We calculated the Fermi velocity and density of states near the Fermi level of 9 crystals of two elements with PBE, using FLEUR. The table collects the results. Structure relaxation was done separately, with r2SCAN.

<table>
<tr><th>crystal</th><th>structure</th><th>mean Fermi velocity (×10⁵ m/s)</th><th>DOS within 0.2 eV of the Fermi level (states/eV per atom)</th></tr>
<tr><td>NbB2</td><td>P6/mmm</td><td>8.201</td><td>0.338</td></tr>
<tr><td>GeSn</td><td>Fmmm</td><td>9.085</td><td>0.380</td></tr>
<tr><td>YGa2</td><td>P6/mmm</td><td>6.584</td><td>0.400</td></tr>
<tr><td>CdTe</td><td>rock salt</td><td>5.407</td><td>0.435</td></tr>
<tr><td>SiSn</td><td>rock salt</td><td>12.807</td><td>0.536</td></tr>
<tr><td>PdO</td><td>wurtzite</td><td>2.946</td><td>0.604</td></tr>
<tr><td>HgTe</td><td>rock salt</td><td>7.887</td><td>0.609</td></tr>
<tr><td>BaLi2</td><td>P6/mmm</td><td>4.239</td><td>0.785</td></tr>
<tr><td>TiMo</td><td>Cmme</td><td>2.865</td><td>1.428</td></tr>
</table>

Crystals with a higher Fermi velocity mostly have a lower density of states near the Fermi level. NbB2 and SiSn are one counterexample. The Fermi velocity of SiSn (12.807 ×10⁵ m/s) is higher than that of NbB2 (8.201 ×10⁵ m/s), but the density of states near the Fermi level of SiSn (0.536 states/eV per atom) is higher than that of NbB2 (0.338 states/eV per atom).